Calculation setup: PBE+D3(BJ), code CP2K. The table gives band gap and lattice parameter a for 18 crystals of space group P3m1 that contain sulfur. The mean atomic mass is not a calculated result. It follows directly from the formula.

```
crystal    band gap (eV)   a (Å)  mean atomic mass (u)
Zn3Se2S             1.36  3.9436                    64
GaAgSeS             0.00  3.8272                    72
SnTeS               0.00  3.9267                    93
Bi5SbS6             0.00  4.0995                   113
Sn2Se3S             0.35  3.8342                    84
Ga4TeSeS2           0.28  3.7801                    69
AlAgS2              1.75  3.4774                    50
Cu2SeS              0.00  3.8102                    60
Hg2SeS              0.00  4.2865                   128
Al4Te2SeS           0.90  3.8598                    59
Zn3SeS2             1.49  3.8782                    57
ZnHgTeS             0.00  4.1676                   106
CdCuS2              0.00  3.8656                    60
Zn8Se3S5            1.42  3.8827                    58
LiBS2               0.83  3.3182                    20
GaHgSeS             0.00  4.0970                    95
GeSeS               0.00  3.5258                    61
Cd2SeS              0.71  4.2535                    84
```

Lattice parameter a tends to follow mean atomic mass: the entries with a higher mean atomic mass mostly show a larger lattice parameter a. Ga4TeSeS2 goes against this: its mean atomic mass is higher than that of Zn3SeS2 (69 u against 57 u), yet its lattice parameter a is smaller (3.7801 Å against 3.8782 Å). GaAgSeS and Zn8Se3S5 are another exception: GaAgSeS has the higher mean atomic mass (72 u against 58 u), yet its lattice parameter a is smaller (3.8272 Å against 3.8827 Å). For the 3 entries that contain mercury, the average lattice parameter a comes to 4.1837 Å, and for the remainder to 3.8188 Å.

As a rule, band gaps calculated with PBE+D3(BJ) come out smaller than measured. These results don't establish that all the crystals can be made. A few exist only on paper.